A comparison of maximum shift of a host atom and maximum gap near the Fermi level among lithium interstitials

For each of 10 lithium interstitials, we calculated the maximum shift of a host atom and maximum gap near the Fermi level with PBE, using VASP 6.6.1.

```
crystal    crystal structure                                                                     defect  max. shift of a host atom (Å)  max. gap near the Fermi level (eV)
LaCrO3                  R-3c                                          Li interstitial, cell of 31 atoms                           0.49                                 1.3
SrTiO3                  P4mm                                          Li interstitial, cell of 41 atoms                           0.42                                 2.0
PbS                rock salt                                          Li interstitial, cell of 33 atoms                           0.32                                 0.4
MgH2                    Pbcn                                          Li interstitial, cell of 25 atoms                           0.26                                 3.5
LuYTa2O8                  P2                                          Li interstitial, cell of 25 atoms                           0.24                                 4.2
Al2O3                   R-3c                                          Li interstitial, cell of 41 atoms                           0.23                                 5.8
SrMg2FeH8              P-3m1                                          Li interstitial, cell of 37 atoms                           0.19                                 1.5
MnF2                P4_2/mnm                                          Li interstitial, cell of 25 atoms                           0.19                                 1.8
MgZnO2                   R3m  Li interstitial, +3% biaxial strain in the (0001) plane, cell of 29 atoms                           0.18                                 1.6
Si3GeO8                 Cmmm                                          Li interstitial, cell of 25 atoms                           0.18                                 3.4
```

No clear relation between maximum gap near the Fermi level and maximum shift of a host atom shows up in this table.